**Calculated maximum shift of a host atom, defect formation energy and outward shift of the neighbours of point defects in crystals that contain nitrogen**

This section collects maximum shift of a host atom, defect formation energy and outward shift of the neighbours for 9 point defects in crystals that contain nitrogen. The values are results of PET-OMat-S calculations carried out with UPET 0.3.1.

<table>
<tr><th>crystal</th><th>crystal structure</th><th>defect</th><th>max. shift of a host atom (Å)</th><th>defect formation energy (eV)</th><th>mean outward shift of neighbours (Å)</th></tr>
<tr><td>Ga5InN6</td><td>P3m1</td><td>Ga vacancy (site 2 of 5), cell of 35 atoms</td><td>0.3</td><td>6.763</td><td>0.28</td></tr>
<tr><td>Y2Sc3N5</td><td>R-3m</td><td>Sc vacancy (site 1 of 2), cell of 29 atoms</td><td>0.2</td><td>9.200</td><td>0.18</td></tr>
<tr><td>Y2Sc5N7</td><td>R-3m</td><td>Sc vacancy (site 3 of 3), cell of 41 atoms</td><td>0.2</td><td>8.964</td><td>0.18</td></tr>
<tr><td>KMgScN2</td><td>P-4m2</td><td>Mg vacancy, cell of 39 atoms</td><td>0.3</td><td>4.152</td><td>0.16</td></tr>
<tr><td>AlIn2N3</td><td>P3m1</td><td>In vacancy (site 2 of 4), cell of 35 atoms</td><td>0.2</td><td>5.795</td><td>0.15</td></tr>
<tr><td>Hf5Nb3N8</td><td>P2/m</td><td>Nb vacancy (site 1 of 2), cell of 31 atoms</td><td>0.1</td><td>0.465</td><td>0.02</td></tr>
<tr><td>Sc3InN4</td><td>Pmmm</td><td>N vacancy (site 3 of 3), cell of 31 atoms</td><td>0.2</td><td>2.235</td><td>-0.01</td></tr>
<tr><td>Si5GeN8</td><td>I-4</td><td>N vacancy (next to 3 Si), cell of 27 atoms</td><td>0.1</td><td>4.554</td><td>-0.01</td></tr>
<tr><td>Sc2InN3</td><td>C2/m</td><td>Sc-on-In antisite, cell of 24 atoms</td><td>0.1</td><td>-4.611</td><td>-0.05</td></tr>
</table>

At the upper end of the defect formation energy column stands the Sc vacancy in Y2Sc3N5 with 9.200 eV. At the lower end stands the Sc-on-In antisite in Sc2InN3 with -4.611 eV. When the crystals are compared pairwise, the one with the larger outward shift of the neighbours mostly has the higher defect formation energy too. An exception is found in the Ga vacancy in Ga5InN6 and the Sc vacancy in Y2Sc3N5. The outward shift of the neighbours is 0.28 Å for the Ga vacancy in Ga5InN6 and 0.18 Å for the Sc vacancy in Y2Sc3N5, so the Ga vacancy in Ga5InN6 has the larger outward shift of the neighbours, while its defect formation energy, 6.763 eV, is lower than that of the Sc vacancy in Y2Sc3N5, 9.200 eV.

Defect energies here refer to neutral defects and to exchange of atoms with the pure elements.